# Point defects in crystals that contain vanadium: density of states near the Fermi level, maximum shift of a host atom and defect formation energy

The table lists the density of states near the Fermi level, maximum shift of a host atom and defect formation energy of 16 point defects in crystals that contain vanadium, calculated with r2SCAN in VASP.

```
crystal      crystal structure                                            defect  DOS within 0.4 eV of the Fermi level (states/eV per atom)  max. shift of a host atom (Å)  defect formation energy (eV)
V2RuMo                 Heusler               Mo-on-Ru antisite, cell of 32 atoms                                                      0.503                          0.017                           0.5
V2AlC                 P6_3/mmc                       C vacancy, cell of 31 atoms                                                      0.582                          0.018                           2.6
V3Si                     Pm-3n                V-on-Si antisite, cell of 32 atoms                                                      1.103                          0.018                          -0.3
TaVC                      P3m1                V-on-Ta antisite, cell of 27 atoms                                                      0.437                          0.029                           0.2
VIr3                    I4/mmm                Ir-on-V antisite, cell of 32 atoms                                                      0.778                          0.033                           0.0
TaVN2                      P-6         V vacancy (site 2 of 3), cell of 35 atoms                                                      0.273                          0.092                           5.1
TaVC2                     R-3m                       V vacancy, cell of 27 atoms                                                      0.358                          0.105                           4.4
TaNbVC3                   P3m1                V-on-Nb antisite, cell of 24 atoms                                                      0.412                          0.123                           0.3
Ti5V3Si8                  Cmmm        Ti vacancy (site 1 of 3), cell of 31 atoms                                                      0.632                          0.134                           1.6
VTlAgF6                  F-43m                      Tl vacancy, cell of 35 atoms                                                      0.359                          0.138                           1.5
Ti2Ta2NbVC6               Amm2         C vacancy (site 2 of 6), cell of 23 atoms                                                      0.352                          0.155                           0.3
Ta2VC3                  I4/mmm                       V vacancy, cell of 29 atoms                                                      0.270                          0.193                           3.2
HfTiVN3                   P3m1                      Ti vacancy, cell of 23 atoms                                                      0.402                          0.194                           2.6
HfV2               cubic Laves                Hf-on-V antisite, cell of 24 atoms                                                      1.807                          0.208                           0.4
TaNbV2O8                  Cmm2         O vacancy (site 1 of 4), cell of 23 atoms                                                      0.232                          0.224                           5.8
Ta2NbVC4                  Pmm2  Nb-on-C antisite (site 4 of 4), cell of 32 atoms                                                      0.378                          0.682                           5.0
```

The highest defect formation energy belongs to the O vacancy in TaNbV2O8 and the lowest defect formation energy to the V-on-Si antisite in V3Si. Where the density of states near the Fermi level is higher, the defect formation energy is mostly lower.

Compare the C vacancy in V2AlC with the C vacancy in Ti2Ta2NbVC6: the density of states near the Fermi level is 0.582 states/eV per atom against 0.352 states/eV per atom, so higher for the C vacancy in V2AlC, while the defect formation energy of the C vacancy in V2AlC is higher, 2.6 eV against 0.3 eV. The V vacancy in TaVC2 (0.358 states/eV per atom) and the C vacancy in Ti2Ta2NbVC6 (0.352 states/eV per atom) differ little in density of states near the Fermi level. Their defect formation energy, however, is 4.4 eV and 0.3 eV respectively. The pure elements serve as the reservoir for exchanged atoms, and all defects are neutral.